# Calculated effective electron mass, refractive index and minimum direct gap for crystals of space group R-3 that contain fluorine

This table holds the effective electron mass, refractive index and minimum direct gap of 7 crystals of space group R-3 that contain fluorine, calculated with PBEsol in VASP 6.6.1.

```json
[
  {"crystal": "LiPF6", "electron mass (mₑ)": 0.8, "long-wavelength refractive index": 1.39, "minimum direct gap (eV)": 7.8},
  {"crystal": "NaPF6", "electron mass (mₑ)": 0.7, "long-wavelength refractive index": 1.33, "minimum direct gap (eV)": 7.4},
  {"crystal": "RbPF6", "electron mass (mₑ)": 0.6, "long-wavelength refractive index": 1.39, "minimum direct gap (eV)": 7.2},
  {"crystal": "CsAsF6", "electron mass (mₑ)": 0.9, "long-wavelength refractive index": 1.44, "minimum direct gap (eV)": 5.4},
  {"crystal": "RbAsF6", "electron mass (mₑ)": 0.9, "long-wavelength refractive index": 1.43, "minimum direct gap (eV)": 5.2},
  {"crystal": "KAsF6", "electron mass (mₑ)": 0.9, "long-wavelength refractive index": 1.42, "minimum direct gap (eV)": 5.1},
  {"crystal": "LiSbF6", "electron mass (mₑ)": 1.0, "long-wavelength refractive index": 1.44, "minimum direct gap (eV)": 5.0}
]
```

Sorting by effective electron mass roughly sorts by refractive index too, since larger effective electron masses tend to come with higher refractive indices. NaPF6 and RbPF6 go against this. NaPF6 has the larger effective electron mass of the two, 0.7 mₑ compared with 0.6 mₑ, but its refractive index, 1.33, is lower than the 1.39 of RbPF6. The 3 crystals that contain phosphorus have a mean refractive index of 1.37, the others one of 1.43. Going down the group in the series KAsF6 1.42, RbAsF6 1.43, CsAsF6 1.44, the refractive index rises at every step.